In the table, 12 molybdenum-doped crystals appear with their substitution energy and density of states near the Fermi level. Each value was calculated with PBEsol in VASP 6.6.1.

| crystal | crystal structure | defect | substitution energy (eV) | DOS within 0.4 eV of the Fermi level (states/eV per atom) |
|---|---|---|---|---|
| ZrHfTi2N4 | I-4m2 | Mo-doped, cell of 32 atoms | 2.90 | 0.40 |
| ZrTi4N5 | I4/m | Mo-doped, cell of 40 atoms | 2.93 | 0.41 |
| HfTa2C3 | I4/mmm | Mo-doped, cell of 30 atoms | 2.10 | 0.31 |
| ZrN | rock salt | Mo-doped, cell of 32 atoms | 3.24 | 0.32 |
| NbNi3 | Pmmn | Mo-doped, cell of 32 atoms | 0.83 | 0.68 |
| V2N3 | P-3m1 | Mo-doped, cell of 35 atoms | 1.14 | 0.46 |
| ZrHfCN | R3m | Mo-doped, cell of 28 atoms | 2.56 | 0.23 |
| ZrTi3N4 | Pm-3m | Mo-doped, cell of 32 atoms | 2.48 | 0.43 |
| ReW6 | C2/m | Mo-doped, cell of 28 atoms | -0.31 | 0.59 |
| TiAl2 | I4_1/amd | Mo-doped, cell of 24 atoms | 0.83 | 0.50 |
| TiTaAl2 | Cmmm | Mo-doped, cell of 36 atoms | 0.13 | 0.62 |
| HfTiN2 | P4/mmm | Mo-doped, cell of 32 atoms | 2.93 | 0.38 |

Of all entries, Mo-doped NbNi3 had the highest density of states near the Fermi level (0.68 states/eV per atom) and Mo-doped ZrHfCN the lowest density of states near the Fermi level (0.23 states/eV per atom). Crystals with a higher substitution energy mostly had a lower density of states near the Fermi level, though the tendency was not strict. Comparing Mo-doped ZrTi4N5 with Mo-doped HfTa2C3 gave a counterexample. The substitution energy of Mo-doped ZrTi4N5, 2.93 eV, was higher than that of Mo-doped HfTa2C3, 2.10 eV, whereas its density of states near the Fermi level, 0.41 states/eV per atom, was higher than the 0.31 states/eV per atom found for Mo-doped HfTa2C3. Another departure appeared when Mo-doped HfTiN2 was compared with Mo-doped ZrHfCN. Although Mo-doped HfTiN2 had a higher substitution energy (2.93 eV versus 2.56 eV), the density of states near the Fermi level we obtained for it, 0.38 states/eV per atom, was higher than that of Mo-doped ZrHfCN, which was 0.23 states/eV per atom. For the 4 entries that contain hafnium, the mean density of states near the Fermi level came to 0.33 states/eV per atom, whereas the other entries gave 0.50 states/eV per atom.

We treated the defects as neutral and referred their energies to the pure elements as the source and sink of atoms.